# Crystals that contain germanium compared by band gaps

For 8 crystals that contain germanium, the table gives the band gaps that PBE calculations in ABINIT yield. A relaxation with LDA precedes these calculations and supplies the structures. The calculations do not produce the mean atomic mass. It follows from the formula.

| crystal | structure | mean atomic mass (u) | band gap (eV) |
|---|---|---|---|
| Pd2Ge | P-62m | 95.2 | 0.0 |
| Ge3Sn | P-6m2 | 84.1 | 0.0 |
| WMoSi2Ge2 | C2/m | 80.2 | 0.0 |
| Hf5GeN8 | Pm | 76.9 | 1.4 |
| HfSi2Ge3N8 | C2 | 40.3 | 2.0 |
| SiGe5N8 | I-4 | 35.9 | 2.5 |
| TiGeO4 | P2_1 | 30.7 | 4.2 |
| SiGeO4 | P2_1 | 27.5 | 4.2 |

As a rule, the band gap is smaller where the mean atomic mass is higher.

As a rule, PBE underestimates band gaps relative to measurement.